What follows is a table of formation energy and band gap for 8 crystals that contain barium, computed with LDA in GPAW 26.7.0.

| crystal | structure | formation energy (eV/atom) | band gap (eV) |
|---|---|---|---|
| Ba2TiVS6 | P-3m1 | -1.7075 | 0.00 |
| Ba2TiNbS6 | P-3m1 | -1.7808 | 0.00 |
| Ba2SbPTe6 | Fm-3m | -0.5350 | 0.00 |
| BaSnS2 | P2_1/c | -1.4176 | 1.60 |
| Ba2SrTi3O9 | P-3m1 | -3.4935 | 1.80 |
| BaTiO3 | P4mm | -3.4805 | 1.80 |
| Ba2HfTiO6 | Pmm2 | -3.5866 | 2.31 |
| Ba2Si2SnO8 | P4bm | -2.9187 | 2.98 |

Crystals with a larger band gap mostly have a lower formation energy, though not in every case. BaSnS2 goes against this: its band gap is larger than that of Ba2TiNbS6 (1.60 eV against 0.00 eV), yet its formation energy is higher, -1.4176 eV/atom against -1.7808 eV/atom. Of all entries, Ba2SbPTe6 shows the highest formation energy, -0.5350 eV/atom, and Ba2HfTiO6 the lowest, -3.5866 eV/atom.